Crystals that contain sulfur and their density, minimum direct gap, bulk modulus and volume per atom

The table below lists density, minimum direct gap, bulk modulus and volume per atom for 17 crystals that contain sulfur. All values are calculated, using r2SCAN in VASP 6.6.1.

```json
[
  {"crystal": "CsGaS2 (C2/c)", "density (g/cm³)": 3.52, "minimum direct gap (eV)": 3.77, "bulk modulus (GPa)": 16, "volume per atom (Å³)": 31.50},
  {"crystal": "Mg4Se3S (P-43m)", "density (g/cm³)": 3.01, "minimum direct gap (eV)": 3.41, "bulk modulus (GPa)": 53, "volume per atom (Å³)": 25.23},
  {"crystal": "AlAgS2 (I-42d)", "density (g/cm³)": 3.90, "minimum direct gap (eV)": 2.52, "bulk modulus (GPa)": 71, "volume per atom (Å³)": 21.17},
  {"crystal": "ScCdPS (R3m)", "density (g/cm³)": 3.56, "minimum direct gap (eV)": 2.46, "bulk modulus (GPa)": 63, "volume per atom (Å³)": 25.69},
  {"crystal": "In2CdS4 (I-4)", "density (g/cm³)": 4.26, "minimum direct gap (eV)": 2.02, "bulk modulus (GPa)": 32, "volume per atom (Å³)": 26.17},
  {"crystal": "HgS (P3_221)", "density (g/cm³)": 7.60, "minimum direct gap (eV)": 1.90, "bulk modulus (GPa)": 18, "volume per atom (Å³)": 25.41},
  {"crystal": "HfS2 (Pca2_1)", "density (g/cm³)": 6.84, "minimum direct gap (eV)": 1.77, "bulk modulus (GPa)": 104, "volume per atom (Å³)": 19.63},
  {"crystal": "Cu2S (Pn-3m)", "density (g/cm³)": 4.46, "minimum direct gap (eV)": 1.69, "bulk modulus (GPa)": 72, "volume per atom (Å³)": 19.73},
  {"crystal": "AgGaS2 (I-42d)", "density (g/cm³)": 4.67, "minimum direct gap (eV)": 1.54, "bulk modulus (GPa)": 69, "volume per atom (Å³)": 21.49},
  {"crystal": "MgHgS2 (P-4m2)", "density (g/cm³)": 4.95, "minimum direct gap (eV)": 1.51, "bulk modulus (GPa)": 59, "volume per atom (Å³)": 24.25},
  {"crystal": "Al4CSN2 (I-42m)", "density (g/cm³)": 2.97, "minimum direct gap (eV)": 1.41, "bulk modulus (GPa)": 160, "volume per atom (Å³)": 12.58},
  {"crystal": "Cd3SeS2 (Imm2)", "density (g/cm³)": 5.01, "minimum direct gap (eV)": 1.30, "bulk modulus (GPa)": 59, "volume per atom (Å³)": 26.56},
  {"crystal": "Cd4SeS3 (P3m1)", "density (g/cm³)": 4.93, "minimum direct gap (eV)": 1.26, "bulk modulus (GPa)": 58, "volume per atom (Å³)": 26.29},
  {"crystal": "HfS2 (Fd-3m)", "density (g/cm³)": 5.85, "minimum direct gap (eV)": 0.95, "bulk modulus (GPa)": 49, "volume per atom (Å³)": 22.95},
  {"crystal": "Cd3HgSeS3 (P3m1)", "density (g/cm³)": 5.59, "minimum direct gap (eV)": 0.52, "bulk modulus (GPa)": 59, "volume per atom (Å³)": 26.47},
  {"crystal": "SnPb2S3 (P-3m1)", "density (g/cm³)": 6.71, "minimum direct gap (eV)": 0.28, "bulk modulus (GPa)": 58, "volume per atom (Å³)": 25.97},
  {"crystal": "PdS (P4_2/m)", "density (g/cm³)": 6.62, "minimum direct gap (eV)": 0.27, "bulk modulus (GPa)": 126, "volume per atom (Å³)": 17.37}
]
```

The bulk modulus ranges from 16 GPa for CsGaS2 to 160 GPa for Al4CSN2. There is a rough inverse trend. A higher bulk modulus mostly comes with a smaller volume per atom. Compare Cd3SeS2 with HgS. Cd3SeS2 has a higher bulk modulus (59 GPa against 18 GPa). Its volume per atom, though, is larger: 26.56 Å³ against 25.41 Å³.